## Results for crystals of four elements, degree of spin polarisation near the Fermi level and net spin moment per atom

All 9 crystals of four elements in the table were run with BLYP in SIESTA, and the columns give degree of spin polarisation near the Fermi level and net spin moment per atom. The crystal structures had been relaxed with PBE before these calculations.

\begin{tabular}{lrrr}
\hline
crystal & structure & degree of spin polarisation (\%) & net moment per atom (μB) \\
\hline
Fe5NiGeSn & Amm2 & 13 & 1.483 \\
CaLaRu2O6 & Fm-3m & 34 & 0.233 \\
NaMn2HO5 & Cm & 34 & 0.699 \\
Co2PdRuGe2 & P-6m2 & 45 & 0.322 \\
FeCo3Ni3Pt & P4mm & 66 & 1.259 \\
SrVZnO4 & I4mm & 79 & 0.107 \\
SrCaVO4 & I4mm & 83 & 0.122 \\
SrMgVO4 & I4mm & 84 & 0.123 \\
VPbSO2 & P4/mmm & 89 & 0.202 \\
\hline
\end{tabular}

Crystals with a larger net spin moment per atom mostly have a lower degree of spin polarisation near the Fermi level, though not in every case. An exception shows up with VPbSO2, whose net spin moment per atom of 0.202 μB is larger than that of SrVZnO4 (0.107 μB). Its degree of spin polarisation near the Fermi level, 89 %, is nonetheless higher than the 79 % of SrVZnO4. If you take the 4 crystals that contain vanadium, their degree of spin polarisation near the Fermi level averages 84 %, while the rest come to 38 %. For Fe5NiGeSn the degree of spin polarisation near the Fermi level is 13 %, the lowest in the set, whereas VPbSO2 reaches 89 %, the highest.